The table below contains 15 point defects in crystals that contain bromine. For each of them it gives the maximum atomic spin moment and gap between filled and empty levels, which were calculated with HSE06@PBE using GPAW 26.7.0. The geometries were not relaxed with the method used for the values here, but with PBE.

```
crystal      crystal structure                                                               defect  max. spin moment of an atom (μB)  gap between filled and empty levels (eV)
K5Br2Cl3                  C2/m                                                              16.7% S                             0.440                                      1.93
KNaBr2F8                  I422                                    Li interstitial, cell of 25 atoms                             0.392                                      2.45
Li4BrCl3                  Cmmm                                            S-doped, cell of 32 atoms                             0.381                                      1.68
Cs2ZnBr4                  Pnma                                           Te-doped, cell of 28 atoms                             0.346                                      1.36
Cs2Rb2BrCl3               Pmm2                    8.33% Te, +0.8% biaxial strain in the (100) plane                             0.332                                      1.08
Li4Br3Cl                 Pm-3m                                           Te-doped, cell of 32 atoms                             0.319                                      1.25
Cs3BiSbBr9                P3m1                          Br vacancy (next to 1 Sb), cell of 27 atoms                             0.297                                      1.27
Cs3Sb2Br9                P-3m1                                     H interstitial, cell of 29 atoms                             0.279                                      1.02
BeBr2                   P3_121                                           Al-doped, cell of 27 atoms                             0.251                                      1.23
Na6BrCl5                  Cmmm                                           Pb-doped, cell of 24 atoms                             0.211                                      1.38
Li2BrCl                 P4/mmm                                           Pb-doped, cell of 32 atoms                             0.207                                      1.45
CsLiBr2                 P4/nmm                           Br vacancy (6-fold site), cell of 31 atoms                             0.023                                      0.56
BaBrCl                  P4/nmm                                         Br vacancy, cell of 23 atoms                             0.018                                      0.65
LiBr                    I4/mmm  Br vacancy, +2% biaxial strain in the (001) plane, cell of 31 atoms                             0.014                                      0.98
K3BrCl2                  P-3m1                                         Br vacancy, cell of 35 atoms                             0.006                                      0.50
```

The gap between filled and empty levels and the maximum atomic spin moment tend to go together in this table: a larger gap between filled and empty levels usually comes with a larger maximum atomic spin moment. Compare Pb-doped Li2BrCl with Cs2Rb2BrCl3 with 8.33% Te. Although Pb-doped Li2BrCl has the larger gap between filled and empty levels (1.45 eV, against 1.08 eV for Cs2Rb2BrCl3 with 8.33% Te), its maximum atomic spin moment of 0.207 μB is smaller than the 0.332 μB of Cs2Rb2BrCl3 with 8.33% Te. The largest gap between filled and empty levels in the table belongs to the Li interstitial in KNaBr2F8, at 2.45 eV. The smallest belongs to the Br vacancy in K3BrCl2, at 0.50 eV. Among the crystals, 3 contain potassium. Their mean gap between filled and empty levels is 1.63 eV, compared with 1.16 eV for the others.